We report the net spin moments per atom of 12 crystals of three elements, calculated at the PBEsol level with SIESTA 5.4.2. Structural relaxation was done separately, with PBE. Mean atomic masses are taken from the chemical formulas rather than from the calculations.

| crystal | mean atomic mass (u) | net moment per atom (μB) |
|---|---|---|
| V3WO8 (Cmmm) | 38.7 | 0.41 |
| TaCo6Mo (P4/mmm) | 78.8 | 0.01 |
| TiHI (P6_3/mmc) | 58.6 | 0.67 |
| HfTaFe4 (P6_3mc) | 97.1 | 0.95 |
| KCo2Hg9 (P6/mmm) | 163.5 | 0.21 |
| CaMnSe2 (I4_1/amd) | 63.2 | 0.00 |
| KMnS2 (C2/c) | 39.5 | 0.50 |
| Ni2CuO4 (spinel) | 35.0 | 0.09 |
| TaCrO4 (Cmcm) | 49.5 | 0.50 |
| Fe2CoPt (Amm2) | 91.4 | 1.89 |
| MnZnSe2 (R3m) | 69.6 | 1.25 |
| Cr2CdS4 (spinel) | 49.2 | 0.86 |

The net spin moment per atom does not follow the mean atomic mass in any obvious way here. The net spin moment per atom ranges from 0.00 μB for CaMnSe2 to 1.89 μB for Fe2CoPt.